## Calculated refractive index at 589 nm and onset of strong absorption of crystals of three elements

The table lists the calculated refractive index at 589 nm and onset of strong absorption of 13 crystals of three elements, obtained with r2SCAN+rVV10 in VASP.

| crystal | structure | refractive index at 589 nm | onset of absorption above 10 per μm (eV) |
|---|---|---|---|
| LaFeO3 | P4mm | 2.7 | 3.2 |
| Lu2Ge2O5 | P-3m1 | 2.7 | 2.5 |
| In2Ge2O5 | P-3m1 | 2.9 | 1.8 |
| RbCdF3 | cubic perovskite | 1.5 | 6.1 |
| SiPb5O8 | P-1 | 2.7 | 2.9 |
| ScFeO3 | P4mm | 2.6 | 2.6 |
| Ga2TeS2 | I4_1md | 2.9 | 2.9 |
| CsCdF3 | cubic perovskite | 1.6 | 6.3 |
| GeSn3O6 | R3 | 2.2 | 3.3 |
| KCdF3 | cubic perovskite | 1.5 | 6.0 |
| PdGeTe3 | C2/m | 3.6 | 1.3 |
| SiC2N4 | Pn-3m | 1.7 | 4.9 |
| NaCdF3 | cubic perovskite | 1.4 | 5.5 |

- The highest refractive index at 589 nm, 3.6, belongs to PdGeTe3, the lowest, 1.4, to NaCdF3.
- The refractive index at 589 nm broadly runs against the onset of strong absorption: crystals whose onset of strong absorption is higher mostly have a lower refractive index at 589 nm.
- CsCdF3 departs from this: its onset of strong absorption is higher than that of NaCdF3 (6.3 eV against 5.5 eV), yet its refractive index at 589 nm is higher (1.6 against 1.4).
- The mean refractive index at 589 nm is 1.5 for the 4 crystals that contain cadmium and 2.7 for the remainder.